# Sheets that contain chlorine: mean nearest-neighbour distance, ionisation energy and layer spacing

The table below lists the mean nearest-neighbour distance, ionisation energy and layer spacing of 9 sheets that contain chlorine, calculated with PBE+D3(BJ) in VASP 6.6.1.

```
crystal                       form  mean nearest-neighbour distance (Å)  ionisation energy (eV)  layer spacing (Å)
Re3Se4Cl                  2 layers                               2.4832                     6.2               8.05
BiClO                     3 layers                               2.5742                     7.5               7.40
CdCl2      turned 180°, Cl over Cl                               2.6568                     8.0               6.55
MnPbI2Cl2                 2 layers                               2.7478                     5.9               6.45
ScCl3                     3 layers                               2.4921                     8.1               5.91
TiRhCl6                   2 layers                               2.3383                     5.4               5.88
InAgCl4                   2 layers                               2.5581                     6.6               5.80
TiNiCl6                   2 layers                               2.3544                     6.9               5.79
CuCl2                     4 layers                               2.2835                     6.6               5.69
```

Across these crystals, the ionisation energy gave no useful indication of the mean nearest-neighbour distance. Of all entries, ScCl3 had the highest ionisation energy (8.1 eV) and TiRhCl6 the lowest (5.4 eV).